### Films with (001) faces, calculated density of states near the Fermi level and surface energy

Below are the calculated density of states near the Fermi level and surface energy of 14 films with (001) faces. All values were obtained with PBE in VASP.

| crystal | crystal structure | film | DOS within 0.2 eV of the Fermi level (states/eV per atom) | surface energy (J/m²) |
|---|---|---|---|---|
| Zr2HfN3(001) | Immm | 4.9 Å | 0.686 | 2.584 |
| Co(001) | fcc | 12.3 Å | 1.177 | 2.482 |
| Ta(001) | bcc | 13.3 Å | 0.983 | 2.460 |
| Ta2C(001) | Fd-3m | 8.8 Å | 0.680 | 2.299 |
| TiMo(001) | P2_1/m | 10.1 Å | 1.334 | 2.218 |
| MnP(001) | Pnma | 11.7 Å | 0.567 | 1.952 |
| TiNiSi(001) | P4/nmm | 12.4 Å | 0.557 | 1.805 |
| Ta4N5(001) | I4/m | 8.6 Å | 0.350 | 1.477 |
| HfN(001) | rock salt | 15.9 Å | 0.322 | 1.470 |
| Cu(001) | fcc | 14.5 Å | 0.322 | 1.422 |
| HfTi4N5(001) | I4/m | 4.3 Å | 0.512 | 1.325 |
| MnCu5(001) | P2/m | 19.0 Å | 0.451 | 1.247 |
| Al2Cu(001) | C2/m | 9.0 Å | 0.352 | 0.707 |
| PdSbS(001) | P2_13 | 9.4 Å | 0.442 | 0.415 |

At 2.584 J/m², the surface energy of Zr2HfN3(001) is the highest in the set. That of PdSbS(001), 0.415 J/m², is the lowest. The surface energy and the density of states near the Fermi level generally rise together across the table. The tendency does not hold for HfN(001) and PdSbS(001). Although HfN(001) has the higher surface energy, 1.470 J/m² compared with 0.415 J/m², its density of states near the Fermi level of 0.322 states/eV per atom is lower than the 0.442 states/eV per atom of PdSbS(001). Likewise, Zr2HfN3(001) has a higher surface energy than TiMo(001) (2.584 J/m² and 2.218 J/m², respectively), while the density of states near the Fermi level of Zr2HfN3(001) (0.686 states/eV per atom) is lower than that of TiMo(001) (1.334 states/eV per atom). The 3 crystals that contain copper have a mean surface energy of 1.125 J/m², the others one of 1.862 J/m².